Crystals of space group I4/mmm: mean nearest-neighbour distance, formation energy and longitudinal speed of sound

The table below covers 9 crystals of space group I4/mmm. The mean nearest-neighbour distance, formation energy and longitudinal speed of sound in it were calculated with MACE-MPA-0, using MACE 0.3.16.

| crystal | mean nearest-neighbour distance (Å) | formation energy (eV/atom) | longitudinal speed of sound (km/s) |
|---|---|---|---|
| Ba4TiNbSn2O12 | 2.219 | -2.73 | 6.126 |
| Al8Co4Ni2PtRh | 2.495 | -0.72 | 6.444 |
| Co4Ir | 2.502 | 0.06 | 5.628 |
| Zn2AlCu5 | 2.599 | -0.14 | 4.692 |
| HfZn3 | 2.780 | -0.14 | 4.225 |
| Hg4Pd5 | 2.808 | -0.12 | 3.115 |
| SrMnIn2 | 3.094 | -0.01 | 3.073 |
| SrMnPb2 | 3.110 | -0.02 | 2.301 |
| Cs5RbBr2O2 | 3.115 | -1.36 | 2.835 |

The longitudinal speed of sound spans from 2.301 km/s for SrMnPb2 up to 6.444 km/s for Al8Co4Ni2PtRh. A crystal with a larger mean nearest-neighbour distance here usually has a lower longitudinal speed of sound, though it isn't a strict rule. Not every crystal fits, though. Al8Co4Ni2PtRh has a mean nearest-neighbour distance of 2.495 Å against 2.219 Å for Ba4TiNbSn2O12, but its longitudinal speed of sound, at 6.444 km/s, is higher than the 6.126 km/s of Ba4TiNbSn2O12.

Whether all of these crystals can be made is a separate question that calculations of this kind do not answer, since some exist only on paper.